## Volume per atom and band gap for a set of crystals of space group R3m

For 18 crystals of space group R3m, I calculated the volume per atom and band gap with revTPSS in VASP. The results are in the table below.

| crystal | volume per atom (Å³) | band gap (eV) |
|---|---|---|
| K4ZnAsP | 35.29 | 1.0 |
| AlGa3InSb5 | 30.16 | 0.0 |
| SrCaTeS | 29.82 | 1.6 |
| BaSrIN | 29.56 | 1.5 |
| Mg4TeSe3 | 28.29 | 1.8 |
| CdPbTeSe | 28.19 | 0.2 |
| Mg4Se3S | 25.61 | 2.9 |
| Al2SbP | 24.76 | 0.5 |
| Ga2SbP | 24.43 | 0.0 |
| Al4SbAs2P | 23.86 | 0.4 |
| ZnHgS2 | 22.63 | 0.5 |
| PtGeTeS | 19.78 | 0.0 |
| Ge2Sn3C3 | 17.82 | 0.0 |
| BaSrZr2O6 | 14.66 | 3.3 |
| HfMoSiC | 14.04 | 0.0 |
| HfVSiC | 13.37 | 0.0 |
| Sc3AlInN5 | 11.15 | 0.9 |
| SiC | 10.33 | 1.8 |

As far as this table shows, the band gap gives no clear indication of the volume per atom. The 3 crystals that contain silicon have a mean volume per atom of 12.58 Å³, the others one of 24.40 Å³. The volume per atom ranges from 10.33 Å³ for SiC to 35.29 Å³ for K4ZnAsP.